The table below gives the minimum direct gap and mean nearest-neighbour distance of 10 films with (100) faces, as calculated with PBEsol in VASP.

```
crystal         crystal structure                     film  minimum direct gap (eV)  mean nearest-neighbour distance (Å)
Ga2InAs2P(100)               Imm2                    6.1 Å                    0.815                                2.441
ZrGeO4(100)                  Cmmm                    6.5 Å                    1.733                                1.887
ZrSe2(100)                 Pca2_1                    6.7 Å                    0.809                                2.544
Ag2S(100)                    Cmcm                    7.0 Å                    1.240                                2.405
Al3In2As5(100)               Imm2                    6.2 Å                    0.570                                2.489
PbO2(100)                  rutile                    5.0 Å                    0.924                                2.132
Mg2SiSnO6(100)                  –  10 Å, Sn at the surface                    2.318                                1.863
BaZrS3(100)                  Pnma                   10.6 Å                    0.935                                2.589
Mg5TeS4(100)                I-4m2                    4.1 Å                    1.229                                2.398
ZnCd2SeS2(100)               Imm2                    4.1 Å                    2.188                                2.342
```

- The minimum direct gap generally decreases as the mean nearest-neighbour distance increases. Where the mean nearest-neighbour distance is larger, the minimum direct gap is for the most part smaller.
- An exception is found in Ag2S(100) and PbO2(100). The mean nearest-neighbour distance of Ag2S(100) is larger (2.405 Å against 2.132 Å), but its minimum direct gap, at 1.240 eV, is larger than that of PbO2(100), at 0.924 eV.
- The largest mean nearest-neighbour distance in the table belongs to BaZrS3(100) (2.589 Å). The smallest is that of Mg2SiSnO6(100) (1.863 Å).